Calculated density and density of states near the Fermi level for crystals that contain silicon

For 15 crystals that contain silicon, we calculated the density and density of states near the Fermi level with r2SCAN+rVV10, using VASP, and collect the results here.

| crystal | density (g/cm³) | DOS within 0.2 eV of the Fermi level (states/eV per atom) |
|---|---|---|
| Hf2TiNiSi4 (Pm) | 7.92 | 0.467 |
| TaSiC2 (R3m) | 7.62 | 0.370 |
| PtSi (wurtzite) | 9.70 | 0.304 |
| BeAu2SiC2 (P-6m2) | 9.39 | 0.349 |
| CoPt3Si3Ge (Pm) | 11.57 | 0.265 |
| TiNb2Si2 (P4/mbm) | 6.19 | 0.246 |
| Si3GeSnC3 (P3m1) | 4.61 | 0.188 |
| Y2Si (R-3m) | 3.82 | 0.844 |
| ZrWSi2 (Pmmm) | 8.66 | 0.524 |
| SiGe2C (P-4m2) | 4.69 | 0.043 |
| Ni3PdSi3Ge (Pm) | 7.06 | 0.304 |
| TiPtIr2Si4 (Pm) | 10.17 | 0.443 |
| NbWSi4 (P4/mmm) | 7.72 | 0.221 |
| ZrHfSi2 (Pmmm) | 7.61 | 0.403 |
| NiPtSi2 (P4mm) | 9.91 | 0.242 |

For these crystals, knowing the density of states near the Fermi level says little about the density.